Maximum zone-centre phonon frequency without LO shift, elastic constant C33 and elastic constant C44 of crystals of two elements

The table below lists maximum zone-centre phonon frequency without LO shift, elastic constant C33 and elastic constant C44 for 12 crystals of two elements, all calculated with SevenNet-l3i5 in SevenNet.

```
crystal            max. phonon at Γ, no LO shift (cm⁻¹)  C33 (GPa)  C44 (GPa)
ZrPb3 (I4/mmm)                                       88       80.0       6.39
Th2Al (I4/mcm)                                      233       81.7      25.69
MnFe2 (CdI2 type)                                   244      413.9      52.79
NiRu5 (P-3m1)                                       251      442.2      66.50
FeCu3 (P4/mmm)                                      271      247.3      72.00
CuRu3 (P4/mmm)                                      276      308.3     142.89
Ir2Si3 (P-3m1)                                      325      183.1      37.41
Pd2Si (P6_3/mmc)                                    330      167.2      32.01
Si5Ge7 (P3m1)                                       418      120.3      29.53
Zr3C (P6_322)                                       436      139.0      37.32
AlN (wurtzite)                                      729      347.6     109.88
NaO3 (I4/mcm)                                      1080       59.5       3.60
```

Between ZrPb3, at 88 cm⁻¹, and NaO3, at 1080 cm⁻¹, lie all other maximum zone-centre phonon frequencies without LO shift of the table. No clear relation between maximum zone-centre phonon frequency without LO shift and elastic constant C33 appears in this table.